The table below gives the gap between filled and empty levels and maximum atomic spin moment for 6 point defects in crystals that contain germanium, all of them calculated with PBE in Quantum ESPRESSO. All calculations start from structures that I relaxed previously with r2SCAN.

| crystal | crystal structure | defect | gap between filled and empty levels (eV) | max. spin moment of an atom (μB) |
|---|---|---|---|---|
| GeO2 | P4_2/mnm | Ge vacancy, cell of 23 atoms | 0.00 | 0.51 |
| Mg2TiGeO6 | R3 | Ga-doped, cell of 40 atoms | 0.00 | 0.10 |
| Mg2SiGeO6 | R3 | In-doped, cell of 40 atoms | 0.00 | 0.08 |
| Si5GeN8 | Pm | 12.5% C | 0.26 | 0.38 |
| Si2GeN4 | Pm | Sb-doped, cell of 28 atoms | 0.29 | 0.19 |
| Si3Ge3N8 | P-6 | N-on-Ge antisite, cell of 28 atoms | 0.33 | 0.28 |

The 3 crystals that contain oxygen have a mean gap between filled and empty levels of 0.00 eV, compared with 0.29 eV for the remaining ones. Across this set, the maximum atomic spin moment does not follow the gap between filled and empty levels in any clear way.